For 8 crystals of space group Cmmm we calculated the formation energy and band gap with LDA in VASP 6.6.1, and the table collects those values. Unlike the other values, the mean atomic mass doesn't come from a calculation. The formula fixes it.

| crystal | mean atomic mass (u) | formation energy (eV/atom) | band gap (eV) |
|---|---|---|---|
| HfTiO4 | 48.4 | -3.6643 | 2.1 |
| HfSiO4 | 45.1 | -3.3854 | 1.8 |
| TiGeO4 | 30.7 | -2.7694 | 1.2 |
| TiPbO4 | 53.2 | -2.2749 | 0.9 |
| Hf4CN3 | 96.0 | -1.9618 | 0.0 |
| Co3PdSi8 | 42.3 | -0.5438 | 0.0 |
| NiRu3Si8 | 48.9 | -0.3687 | 0.0 |
| Ga2HgAs2 | 98.0 | 0.0619 | 0.0 |

There's a tendency here in the other direction. Where the formation energy is higher, the band gap is usually smaller.